Listed below are the density of states near the Fermi level, minimum optical phonon frequency and volume per atom of 14 crystals that contain arsenic. None of the values is taken from experiment: each was calculated with PBEsol, with GPAW 26.7.0 used for the runs.

| crystal | structure | DOS within 0.2 eV of the Fermi level (states/eV per atom) | min. optical phonon at Γ (cm⁻¹) | volume per atom (Å³) |
|---|---|---|---|---|
| AlSbAsP | P3m1 | 0.2 | 35.83 | 26.7 |
| GaInSbAs | R3m | 0.1 | 41.33 | 28.5 |
| AlInSbAs | R3m | 0.4 | 44.34 | 28.4 |
| AlBSbAs | P3m1 | 0.3 | 52.59 | 20.4 |
| AlIn2AsN2 | I-4m2 | 0.1 | 59.66 | 16.8 |
| BeGeAs2 | R3m | 0.1 | 70.01 | 19.7 |
| ZnHgAs | half-Heusler | 0.6 | 71.06 | 21.9 |
| GaCuPtAs | P3m1 | 0.4 | 88.23 | 16.2 |
| CaAuAs | half-Heusler | 0.1 | 99.18 | 22.9 |
| GaAlAs2 | P-3m1 | 0.4 | 105.23 | 18.6 |
| ZnCuAs | half-Heusler | 0.1 | 106.80 | 16.4 |
| Mo2AsP | Pmn2_1 | 0.5 | 139.76 | 15.0 |
| TaNbAsP | Imm2 | 0.2 | 157.82 | 16.3 |
| LiRh2As | Heusler | 0.6 | 170.29 | 12.7 |

At one end of the range lies LiRh2As, whose minimum optical phonon frequency of 170.29 cm⁻¹ is the highest in the table. At the other end lies AlSbAsP, with 35.83 cm⁻¹. Crystals with a higher minimum optical phonon frequency are generally found to have a smaller volume per atom, although the trend is not followed in every case. If CaAuAs is compared with AlIn2AsN2, the tendency is seen to be reversed. The minimum optical phonon frequency of CaAuAs (99.18 cm⁻¹) is higher than that of AlIn2AsN2 (59.66 cm⁻¹), whereas its volume per atom (22.9 Å³) is larger than that of AlIn2AsN2 (16.8 Å³). The table may be divided into the 4 crystals that contain antimony and the others. The mean minimum optical phonon frequency is 43.52 cm⁻¹ in the first group and 106.80 cm⁻¹ in the second.